## Calculated distance to the site's neighbours and maximum gap near the Fermi level of point defects in crystals that contain hafnium

The table below listed the distance to the site's neighbours and maximum gap near the Fermi level of 11 point defects in crystals that contain hafnium, all calculated with PBEsol in GPAW.

```
crystal    crystal structure                             defect  mean distance to neighbours (Å)  max. gap near the Fermi level (eV)
Zr3HfO8                 Pmm2         Ti-doped, cell of 24 atoms                            1.881                                 3.3
SrHfO3      cubic perovskite         Ti-doped, cell of 40 atoms                            1.984                                 2.9
HfGeO4                Pmn2_1         Ta-doped, cell of 24 atoms                            2.006                                 1.7
HfTiO4              P2_12_12                            6.25% F                            2.177                                 2.9
HfSiC2                   R3m         In-doped, cell of 28 atoms                            2.287                                 1.3
ZrHfN2Cl2                  –  In-doped, sheet, cell of 24 atoms                            2.308                                 1.6
HfSeS                      –                     8.33% P, sheet                            2.495                                 0.7
HfSnS4                  Imma         In-doped, cell of 24 atoms                            2.618                                 0.4
HfS2                       –  As-doped, sheet, cell of 36 atoms                            2.663                                 0.8
HfSe2                      –                    12.5% Br, sheet                            2.769                                 0.4
Hf3Se2S4                   –                    8.33% Br, sheet                            2.803                                 0.7
```

Crystals with a larger maximum gap near the Fermi level mostly had a smaller distance to the site's neighbours, though the tendency was not strict. For Hf3Se2S4 with 8.33% Br compared with In-doped HfSnS4, the tendency was reversed. The maximum gap near the Fermi level was 0.7 eV against 0.4 eV, while the distance to the site's neighbours was 2.803 Å against 2.618 Å, so Hf3Se2S4 with 8.33% Br had the larger maximum gap near the Fermi level and still the larger distance to the site's neighbours.